Calculated values of maximum shift of a host atom, outward shift of the neighbours and gap between filled and empty levels for 14 point defects in crystals that contain cadmium are given below. All runs used r2SCAN+D3(BJ)-ATM in the unnamed code.

| crystal | crystal structure | defect | max. shift of a host atom (Å) | mean outward shift of neighbours (Å) | gap between filled and empty levels (eV) |
|---|---|---|---|---|---|
| BaCdPF | P4/nmm | F vacancy, cell of 31 atoms | 0.1 | 0.103 | 0.00 |
| ScInCdO4 | R3m | Sc-on-Cd antisite, cell of 49 atoms | 0.2 | -0.167 | 0.00 |
| CdHg2Te2Se | P3m1 | Se-on-Te antisite (next to 1 Cd and 3 Hg), cell of 24 atoms | 0.2 | -0.117 | 0.00 |
| SrCaCd4P4 | C2/m | P vacancy (next to 2 Ca, 4 Cd and 1 Sr), cell of 29 atoms | 0.4 | -0.082 | 0.00 |
| Al4CdP4Se | R3m | P-on-Al antisite (site 1 of 4), cell of 40 atoms | 0.1 | -0.026 | 0.00 |
| Zn2CdO3 | P6_3mc | Zn vacancy (site 1 of 2), cell of 47 atoms | 0.2 | 0.172 | 0.04 |
| Cd2Hg2Te3Se | R3m | Te-on-Hg antisite (next to 3 Se and 1 Te), cell of 32 atoms | 0.3 | 0.082 | 0.19 |
| Cd2SnO4 | Pbam | O vacancy (5-fold site), cell of 27 atoms | 0.1 | -0.052 | 0.34 |
| Zn2Cd3Te3S2 | R3m | S-on-Te antisite (next to 4 Cd), cell of 30 atoms | 0.4 | -0.237 | 0.61 |
| Ga4CdO7 | C2/c | Ga vacancy (site 2 of 2), cell of 23 atoms | 0.5 | 0.165 | 1.01 |
| CdO | P4_2/mnm | O vacancy, cell of 31 atoms | 0.3 | -0.233 | 1.28 |
| MgCdSeS | P3m1 | S-on-Se antisite, cell of 36 atoms | 0.1 | -0.086 | 2.03 |
| Mg2ZnCdO4 | Pmm2 | O vacancy (site 2 of 4), cell of 31 atoms | 0.4 | -0.022 | 2.43 |
| Be4CdSe2S3 | R3m | Se-on-S antisite (site 1 of 3), cell of 40 atoms | 0.1 | 0.075 | 2.60 |

No clear tendency linked the maximum shift of a host atom to the gap between filled and empty levels among these crystals. Averaged over the 3 crystals that contain sulfur, the gap between filled and empty levels was 1.75 eV, against 0.48 eV for the rest.